**Calculated density, volume per atom and lattice parameter b for crystals of space group P2/m that contain nitrogen**

Using UPET with PET-OMat-S, the density, volume per atom and lattice parameter b of 15 crystals of space group P2/m that contain nitrogen were calculated, and they are listed in the following table.

| crystal | density (g/cm³) | volume per atom (Å³) | b (Å) |
|---|---|---|---|
| Ca3Mg3N4 | 2.557 | 16.184 | 3.78 |
| SrZn2N2 | 5.341 | 15.321 | 3.43 |
| Sc2InBN4 | 4.249 | 13.267 | 3.41 |
| ZrHf2C2N | 10.829 | 12.426 | 3.28 |
| Zr5HfN6 | 8.248 | 12.057 | 3.24 |
| YScGa2N4 | 5.965 | 11.460 | 3.23 |
| Zr2Hf3CrN6 | 10.384 | 11.380 | 3.19 |
| Y3Sc2BN6 | 4.907 | 12.732 | 3.17 |
| HfNb7N8 | 8.741 | 11.171 | 3.14 |
| InAlN2 | 6.532 | 10.793 | 3.11 |
| HfTi2NbN4 | 8.364 | 10.502 | 3.10 |
| Ti8CN3 | 4.789 | 12.626 | 3.06 |
| ZrNb2MoN4 | 7.962 | 11.184 | 2.97 |
| HfNb2MoN4 | 9.663 | 11.090 | 2.97 |
| TiNb2MoN4 | 7.572 | 10.572 | 2.92 |

Ca3Mg3N4 has the largest volume per atom in the table, 16.184 Å³, and HfTi2NbN4 has the smallest, 10.502 Å³. The lattice parameter b and the volume per atom tend to rise together: a larger lattice parameter b usually goes with a larger volume per atom. Compared with Ti8CN3, Zr2Hf3CrN6 has a larger lattice parameter b (3.19 Å against 3.06 Å) but a smaller volume per atom (11.380 Å³ against 12.626 Å³), which runs against the trend. Taking the 5 crystals that contain niobium separately, their mean volume per atom is 10.904 Å³, compared with 12.825 Å³ for the remaining crystals.